# Crystals that contain nitrogen: calculated formation energy, density and density of states near the Fermi level

This table lists 7 crystals that contain nitrogen together with their formation energy, density and density of states near the Fermi level, each computed with GAM as implemented in VASP.

| crystal | structure | formation energy (eV/atom) | density (g/cm³) | DOS within 0.2 eV of the Fermi level (states/eV per atom) |
|---|---|---|---|---|
| TiMoN | Imma | -0.35 | 7.19 | 0.645 |
| WMoN | Imma | 0.28 | 13.36 | 0.546 |
| Nb2VCN2 | I4/mmm | -0.23 | 7.19 | 0.538 |
| VMoN | Imma | -0.15 | 7.92 | 0.533 |
| Nb2MoCN2 | I4/mmm | -0.02 | 8.10 | 0.513 |
| ZrNb2CN2 | I4/mmm | -0.36 | 7.63 | 0.382 |
| TiNb2CN2 | I4/mmm | -0.42 | 7.03 | 0.323 |

In broad terms, the formation energy tends to be higher where the density is higher. Comparing ZrNb2CN2 with Nb2VCN2 illustrates a departure from the trend. With a density of 7.63 g/cm³ against 7.19 g/cm³, ZrNb2CN2 might be expected to follow the pattern, yet its formation energy of -0.36 eV/atom is lower than the -0.23 eV/atom found for Nb2VCN2.